Here we look at 11 crystals of space group P-4m2. For each one, r2SCAN calculations in GPAW gave the elastic constant C33, volume per atom and elastic constant C13 shown in the table.

| crystal | C33 (GPa) | volume per atom (Å³) | C13 (GPa) |
|---|---|---|---|
| Zn3HgSe4 | 83.91 | 24.23 | 51.5 |
| HgZnTe2 | 60.50 | 31.77 | 37.0 |
| YGaP2 | 117.98 | 25.69 | 54.9 |
| GaAgSe2 | 86.65 | 24.88 | 50.5 |
| SiPb3 | 49.50 | 35.44 | 30.8 |
| Ga2SbAs | 100.80 | 25.73 | 43.5 |
| Ga2SbP | 111.08 | 24.39 | 47.5 |
| GaBP2 | 237.80 | 15.84 | 74.2 |
| LiGa3As2Se2 | 72.42 | 23.14 | 35.3 |
| GaAgTe2 | 65.66 | 30.53 | 39.8 |
| B2SbAs | 242.34 | 15.79 | 62.6 |

There is a clear tendency in the table. Crystals whose elastic constant C33 is higher usually have a volume per atom that is smaller. Not every pair follows this. For YGaP2 and LiGa3As2Se2 the elastic constant C33 is 117.98 GPa and 72.42 GPa, and the volume per atom is 25.69 Å³ and 23.14 Å³, so YGaP2 has the higher elastic constant C33 but the larger volume per atom. Start with the extremes: the volume per atom is largest for SiPb3, at 35.44 Å³, and smallest for B2SbAs, at 15.79 Å³.